**Table of point defects in crystals that contain oxygen with maximum atomic spin moment and gap between filled and empty levels**

This table holds maximum atomic spin moment and gap between filled and empty levels of 6 point defects in crystals that contain oxygen. None of it is measured. I calculated everything with vdW-DF-C09 in SIESTA. Structural relaxation was done separately, with HSE06.

| crystal | crystal structure | defect | max. spin moment of an atom (μB) | gap between filled and empty levels (eV) |
|---|---|---|---|---|
| Sc2Si2O7 | C2/m | Mn-doped, cell of 33 atoms | 3.6 | 0.710 |
| Ba3V2O8 | R-3m | 3.12% P | 0.6 | 0.457 |
| ZrO2 | P4_2/nmc | Ir-doped, cell of 48 atoms | 0.6 | 0.295 |
| BaSc2Se4O12 | P-1 | Bi-doped, cell of 38 atoms | 0.3 | 0.184 |
| Y2O3 | Ia-3 | P-doped, cell of 40 atoms | 0.5 | 0.589 |
| LiO | P6_3/mmc | Co-doped, cell of 72 atoms | 1.8 | 0.589 |

Of all entries, Mn-doped Sc2Si2O7 has the largest maximum atomic spin moment (3.6 μB) and Bi-doped BaSc2Se4O12 the smallest (0.3 μB). Crystals with a larger gap between filled and empty levels mostly have a larger maximum atomic spin moment too. P-doped Y2O3 and Ba3V2O8 with 3.12% P go against this. P-doped Y2O3 has the larger gap between filled and empty levels (0.589 eV against 0.457 eV), yet its maximum atomic spin moment is smaller: 0.5 μB against 0.6 μB.